## Formation energy, shear modulus, elastic constant C12 and elastic constant C44 of crystals of four elements, calculated values

I computed the formation energy, shear modulus, elastic constant C12 and elastic constant C44 for 10 crystals of four elements with PET-MAD-S 1.6, using UPET, and collect the results in the following table.

```
crystal             formation energy (eV/atom)  shear modulus (GPa)  C12 (GPa)  C44 (GPa)
HfWMoC2 (R3m)                           -0.289                  132        143     148.62
AlB5P5N (P31m)                          -0.358                  133         72     115.27
CuAuPdSn2 (P3m1)                        -0.165                   19         89      15.20
Zn2Cd2HgSe5 (P3m1)                      -0.677                   18         39      15.53
NaBiTeSe (R3m)                          -0.751                   19         20      18.02
Sc6GaBiC2 (P4/mmm)                      -0.851                   72         44      64.36
YScInN3 (I4mm)                          -1.352                  112         72     121.56
HfTiSiN (R3m)                           -1.172                   92         84      93.94
Y3AlCdS7 (P6_3)                         -1.896                   34         30      37.81
LiTa2InN4 (I-4m2)                       -0.785                  132        208     104.83
```

Crystals with a higher shear modulus mostly have a higher elastic constant C44 as well. One counterexample is AlB5P5N compared with HfWMoC2. Its shear modulus is higher (133 GPa versus 132 GPa), while its elastic constant C44 is lower (115.27 GPa versus 148.62 GPa). Of the crystals in the table, 4 contain nitrogen. Their mean shear modulus is 117 GPa, against 49 GPa for the remaining ones. Among these crystals, the shear modulus of AlB5P5N is highest, at 133 GPa, while that of Zn2Cd2HgSe5 is lowest, at 18 GPa.

Some of these crystals exist only on paper, and calculations like mine do not show which of them can be made.